# Ionisation energy, band gap and electron affinity in a set of films that contain sulfur

The table below lists ionisation energy, band gap and electron affinity for 9 films that contain sulfur, all calculated with PBE in GPAW 26.7.0. The crystal structures had been relaxed with PBEsol before these calculations.

| crystal | crystal structure | film | ionisation energy (eV) | band gap (eV) | electron affinity (eV) |
|---|---|---|---|---|---|
| TiS2(110) | I-42d | 9.5 Å | 6.458 | 1.22 | 5.233 |
| ZnHgS2(11-20) | P3m1 | 5.9 Å | 5.981 | 1.88 | 4.097 |
| HfSnS4(110) | Imma | 7.7 Å | 6.157 | 0.94 | 5.215 |
| Hf2SO3(100) | – | 10 Å, S at the surface | 6.557 | 1.52 | 5.037 |
| ScCuS2(11-20) | P3m1 | 9.3 Å | 4.873 | 1.05 | 3.824 |
| MgCdSeS(11-20) | P3m1 | 6.3 Å | 6.195 | 2.47 | 3.722 |
| NaBiSeS(11-20) | R3m | 8.2 Å | 4.782 | 1.67 | 3.113 |
| LiScS2(11-20) | P-6m2 | 8.7 Å | 5.103 | 1.60 | 3.498 |
| Hg2TeS(11-20) | P3m1 | 6.6 Å | 5.352 | 1.20 | 4.155 |

Crystals with a larger electron affinity mostly have a higher ionisation energy as well, though not in every case. Not every crystal follows the trend. For Hg2TeS(11-20) the electron affinity is 4.155 eV, larger than the 3.722 eV of MgCdSeS(11-20), and still its ionisation energy (5.352 eV) is lower than that of MgCdSeS(11-20) (6.195 eV). Of all entries, TiS2(110) shows the largest electron affinity, 5.233 eV, and NaBiSeS(11-20) the smallest, 3.113 eV.